For 8 crystals of space group I-4m2, the minimum direct gaps were obtained from TPSS calculations carried out with VASP, and the results are collected in the following table. Before the calculations, the structures were relaxed with PBEsol. Mean atomic masses are fixed by the chemical formula and therefore require no calculation.

```
crystal     minimum direct gap (eV)  mean atomic mass (u)
Mg2Zn3O5                      1.448                    32
Mg2Cd3O5                      0.511                    47
MgZn2Se3                      1.904                    65
Al2GaSb2As                    0.534                    74
Zn2BeSe3                      2.232                    63
Ga5SbAs2P2                    0.661                    68
Si9Ge                         0.569                    33
Hf2SiSnO8                     3.682                    53
```

The values of the mean atomic mass and the minimum direct gap vary independently of each other in this table, as far as can be seen.